Below are 9 point defects in crystals that contain zinc. The columns give their outward shift of the neighbours, gap between filled and empty levels and maximum shift of a host atom. These values come from PBEsol calculations in the unnamed plane-wave code.

```
crystal      crystal structure                                                             defect  mean outward shift of neighbours (Å)  gap between filled and empty levels (eV)  max. shift of a host atom (Å)
MgZn6Te2Se5                R3m                         Zn vacancy (site 2 of 6), cell of 41 atoms                                -0.280                                      0.00                          0.286
MgZn5Te3S3                  Pm                         Zn vacancy (site 5 of 5), cell of 23 atoms                                -0.179                                      0.00                          0.254
MgZn2O3                 P6_3mc                                Zn-on-Mg antisite, cell of 48 atoms                                 0.008                                      1.25                          0.015
SrZnSbF                 P4/nmm                                       Sb vacancy, cell of 31 atoms                                -0.302                                      0.00                          0.302
ZnAl3GaCdO8                R3m                                Zn-on-Al antisite, cell of 28 atoms                                 0.104                                      0.00                          0.130
Ca3Zn2Cu2P4              P-3m1                Ca vacancy (next to 6 Cu and 6 P), cell of 32 atoms                                -0.008                                      0.00                          0.051
MgZnSe2                   R-3m                                       Mg vacancy, cell of 27 atoms                                 0.078                                      0.00                          0.099
NaScZn4As4                P2/m  Zn-on-As antisite (next to 1 Na, 2 Sc and 4 Zn), cell of 30 atoms                                -0.027                                      0.00                          0.161
Zn4TeSe2S                I-42m                                 Se-on-S antisite, cell of 32 atoms                                 0.089                                      1.29                          0.090
```

Crystals with a larger maximum shift of a host atom mostly have a smaller outward shift of the neighbours. This is a tendency, not a strict rule. The Zn-on-Al antisite in ZnAl3GaCdO8 and the Zn-on-Mg antisite in MgZn2O3 go against this tendency. The Zn-on-Al antisite in ZnAl3GaCdO8 has the larger maximum shift of a host atom, 0.130 Å against 0.015 Å. Yet its outward shift of the neighbours is larger, 0.104 Å against 0.008 Å. Compare also the Mg vacancy in MgZnSe2 with the Ca vacancy in Ca3Zn2Cu2P4. The maximum shift of a host atom is larger for the Mg vacancy in MgZnSe2, at 0.099 Å against 0.051 Å. The outward shift of the neighbours does not follow. For the Mg vacancy in MgZnSe2 it is 0.078 Å, and for the Ca vacancy in Ca3Zn2Cu2P4 it is -0.008 Å, so it is larger for the Mg vacancy in MgZnSe2. The largest maximum shift of a host atom belongs to the Sb vacancy in SrZnSbF, with 0.302 Å. The smallest belongs to the Zn-on-Mg antisite in MgZn2O3, with 0.015 Å.